This table collects density, mean nearest-neighbour distance, density of states near the Fermi level and band gap for 10 crystals that contain beryllium, all obtained from r2SCAN calculations in VASP.

| crystal | structure | density (g/cm³) | mean nearest-neighbour distance (Å) | DOS within 0.2 eV of the Fermi level (states/eV per atom) | band gap (eV) |
|---|---|---|---|---|---|
| BeCu3S4 | P-43m | 4.13 | 2.1473 | 0.54 | 0.00 |
| BeReN2 | P6_3/mmc | 11.19 | 1.9842 | 0.52 | 0.00 |
| BeHgF3 | cubic perovskite | 8.32 | 2.0366 | 0.35 | 0.00 |
| VBeAg2Se4 | I-4 | 5.39 | 2.3512 | 0.21 | 0.00 |
| HfBe5 | P6/mmm | 6.12 | 2.2319 | 0.21 | 0.00 |
| BeTe | NiAs type | 5.84 | 2.6888 | 0.14 | 0.00 |
| Be2Si | antifluorite | 2.07 | 2.2885 | 0.12 | 0.00 |
| CaBe2Ge2 | P4/nmm | 4.26 | 2.4861 | 0.12 | 0.00 |
| Be2Ge | antifluorite | 3.91 | 2.3208 | 0.07 | 0.00 |
| ZnBePb2As4 | I-42m | 6.53 | 2.4178 | 0.05 | 0.00 |

The mean nearest-neighbour distance and the density of states near the Fermi level tend to move in opposite directions. Where the mean nearest-neighbour distance is larger, the density of states near the Fermi level is mostly lower. BeTe departs from the tendency relative to Be2Ge: a larger mean nearest-neighbour distance (2.6888 Å against 2.3208 Å) with a higher density of states near the Fermi level (0.14 states/eV per atom against 0.07 states/eV per atom). The mean nearest-neighbour distance is largest for BeTe, at 2.6888 Å, and smallest for BeReN2, at 1.9842 Å.